### Calculated effective electron mass and effective hole mass for crystals that contain cadmium

The 9 crystals that contain cadmium in the table come with their effective electron mass and effective hole mass. These are PBE+D3 results from CP2K. The mean atomic mass follows directly from each formula.

| crystal | structure | electron mass (mₑ) | mean atomic mass (u) | hole mass (mₑ) |
|---|---|---|---|---|
| K4CdAs2 | R-3m | 0.23 | 59.8 | 1.8 |
| Cd2SeS | P3m1 | 0.08 | 84.0 | 0.2 |
| Zn4CdSe5 | I-4m2 | 0.09 | 76.9 | 0.2 |
| Cd2SeS | R3m | 0.08 | 84.0 | 0.2 |
| Zn2Cd2Te3S | Cm | 0.07 | 96.3 | 0.2 |
| CdZnS2 | P-4m2 | 0.14 | 60.5 | 0.3 |
| ZnCdSn2O6 | R3 | 0.15 | 51.1 | 2.5 |
| MgCdSi2As4 | I-4 | 0.10 | 61.6 | 0.2 |
| ZnCd4Te5 | Imm2 | 0.06 | 115.3 | 0.1 |

Of all entries, K4CdAs2 has the largest effective electron mass, 0.23 mₑ. ZnCd4Te5 has the smallest one, 0.06 mₑ. In this table, the effective electron mass tends to drop as the mean atomic mass rises. An example against the trend: K4CdAs2 has a mean atomic mass of 59.8 u, ZnCdSn2O6 one of 51.1 u. The effective electron mass of K4CdAs2 is 0.23 mₑ, which is larger than 0.15 mₑ for ZnCdSn2O6. Compare K4CdAs2 and CdZnS2. The mean atomic mass is almost equal (59.8 u and 60.5 u). The effective electron mass is clearly different (0.23 mₑ and 0.14 mₑ).